## Sheets that contain platinum: ionisation energy, electron affinity and minimum direct gap

The table lists the ionisation energy, electron affinity and minimum direct gap of 10 sheets that contain platinum, calculated with HSE06@PBE in GPAW 26.7.0. All structures were taken from an earlier relaxation with PBE+D3(BJ).

```
crystal,form,ionisation energy (eV),electron affinity (eV),minimum direct gap (eV)
PtTe2,"turned 180°, Te over Te",4.783,4.2,0.9
HfPt2Se6,2 layers,5.567,4.5,1.3
HfPtSe4,single layer,5.537,4.3,1.5
PtSe2,"parallel, Se over Pt",5.392,4.4,1.7
Hf4PtSe2S8,single layer,6.320,4.7,1.8
HfPtS4,2 layers,6.552,4.9,2.0
PtSnS4,3 layers,6.533,4.7,2.1
PtS2,"parallel, S over Pt",6.485,4.5,2.3
PdPtCl4,2 layers,7.386,4.9,2.5
PtO2,2 layers,8.124,5.1,3.6
```

A higher ionisation energy tends to come with a larger minimum direct gap. Compare HfPt2Se6 and PtSe2. With 5.567 eV, the ionisation energy of HfPt2Se6 is higher than the 5.392 eV of PtSe2, yet its minimum direct gap, 1.3 eV, is smaller than 1.7 eV. A further case is HfPtS4 against PtS2. Although HfPtS4 has the higher ionisation energy (6.552 eV versus 6.485 eV), its minimum direct gap is smaller, at 2.0 eV compared with 2.3 eV for PtS2. The minimum direct gap ranges from 0.9 eV for PtTe2 to 3.6 eV for PtO2. Averaged over the 4 crystals that contain selenium, the minimum direct gap is 1.6 eV. For the remaining crystals it is 2.2 eV.